## Calculated band gaps of crystals that contain potassium

Using MS2 as implemented in VASP 6.6.1, we computed the band gaps of 12 crystals that contain potassium. The table below summarizes these values. The calculations start from structures that had already been relaxed with r2SCAN. Unlike the other columns, the mean atomic mass comes from the formula rather than from the calculations.

| crystal | band gap (eV) | mean atomic mass (u) |
|---|---|---|
| KNaBeF4 (P6_3) | 6.7 | 21.0 |
| KBrO3 (R3m) | 4.0 | 33.4 |
| KNa3Te2O6 (P-3) | 3.7 | 38.3 |
| KNaTeO3 (P3) | 3.7 | 39.6 |
| K2TeBrF6 (Fm-3m) | 0.0 | 40.0 |
| K2NbAgS4 (Fddd) | 2.4 | 50.9 |
| K2PtCl6 (Fm-3m) | 2.2 | 54.0 |
| KCo2As2 (I4/mmm) | 0.0 | 61.4 |
| K5Cd2As3 (I4/mmm) | 0.0 | 64.5 |
| KHf2BiO6 (P4/mmm) | 2.3 | 70.1 |
| K2TaBr6 (Fm-3m) | 0.0 | 82.1 |
| K2TeI6 (Fm-3m) | 1.4 | 107.5 |

For the 3 crystals that contain sodium, the mean band gap comes to 4.7 eV, against 1.4 eV for all others. Crystals with a larger band gap tend to have a lower mean atomic mass. An exception is KHf2BiO6: its band gap is larger than that of K2TeBrF6 (2.3 eV against 0.0 eV), yet its mean atomic mass is higher (70.1 u against 40.0 u).